The following table gives 15 crystals that contain oxygen together with their volume per atom and band gap, as obtained from PBE calculations run in CP2K 2026.2. The densities here are likely slightly too low, because PBE usually gives volumes slightly larger than measured.

```
crystal	structure	volume per atom (Å³)	band gap (eV)
Li5TaO5	C2/m	9.93	3.89
Sr2TaAlO6	Fm-3m	12.09	3.70
CaHf2PbO6	Amm2	13.77	3.20
La2Al3BiO9	Cmmm	11.10	2.79
BaCaTi2O6	R3m	12.85	2.47
Sr3Hf2SnO9	P4/mmm	14.09	2.47
HfTiPb2O6	P4/m	13.38	2.16
ZrHfTi2O8	P-1	11.74	2.08
NbVAg2O6	R3	12.23	1.61
KNbO3	P4mm	13.52	1.47
K2TaNbO6	P4mm	13.21	1.43
RhIr3O8	Cmmm	10.81	0.00
SrCaTa2O6	Amm2	12.49	0.00
Re3MoO12	P4/mmm	13.47	0.00
LiNiO2	R-3m	8.62	0.00
```

The volume per atom of Sr2TaAlO6, 12.09 Å³, is close to the 12.23 Å³ of NbVAg2O6, but the two crystals are clearly apart in band gap, with 3.70 eV and 1.61 eV. The volume per atom and the band gap seem to vary independently in this set of crystals, with no clear pattern linking them.